The following table gives calculated values of the defect formation energy, maximum shift of a host atom and outward shift of the neighbours for 9 magnesium vacancies. All calculations were carried out with PET-OMat-S in UPET.

| crystal | crystal structure | defect | defect formation energy (eV) | max. shift of a host atom (Å) | mean outward shift of neighbours (Å) |
|---|---|---|---|---|---|
| MgO | rock salt | Mg vacancy, cell of 31 atoms | 8.25 | 0.106 | 0.11 |
| Mg4CdS5 | R3m | Mg vacancy (site 2 of 4), cell of 29 atoms | 5.73 | 0.163 | 0.12 |
| Mg6ZnO7 | C2/m | Mg vacancy (site 3 of 3), cell of 41 atoms | 7.47 | 0.182 | 0.14 |
| MgZnF4 | Cmmm | Mg vacancy, −2% biaxial strain in the (001) plane, cell of 23 atoms | 11.60 | 0.180 | 0.14 |
| MgCdS2 | R-3m | Mg vacancy, cell of 27 atoms | 4.69 | 0.155 | 0.15 |
| MgCu2O4 | I4_1/a | Mg vacancy, cell of 27 atoms | 8.22 | 0.216 | 0.15 |
| Mg6ZnCdO8 | P4/mmm | Mg vacancy (site 1 of 3), cell of 31 atoms | 6.95 | 0.222 | 0.17 |
| MgSiN2 | Pna2_1 | Mg vacancy, cell of 31 atoms | 5.93 | 0.258 | 0.17 |
| CaMg3H8 | Immm | Mg vacancy (site 1 of 2), cell of 23 atoms | 4.53 | 0.888 | 0.41 |

Among the crystals of the table, the Mg vacancy in CaMg3H8 had the largest maximum shift of a host atom, at 0.888 Å, and the Mg vacancy in MgO the smallest, at 0.106 Å. Where the outward shift of the neighbours was larger, the maximum shift of a host atom was mostly larger too. An exception was found in the Mg vacancy in MgCdS2 and the Mg vacancy in Mg6ZnO7. Although the outward shift of the neighbours was larger for the Mg vacancy in MgCdS2 (0.15 Å) than for the Mg vacancy in Mg6ZnO7 (0.14 Å), the maximum shift of a host atom of the Mg vacancy in MgCdS2 was smaller: 0.155 Å against 0.182 Å.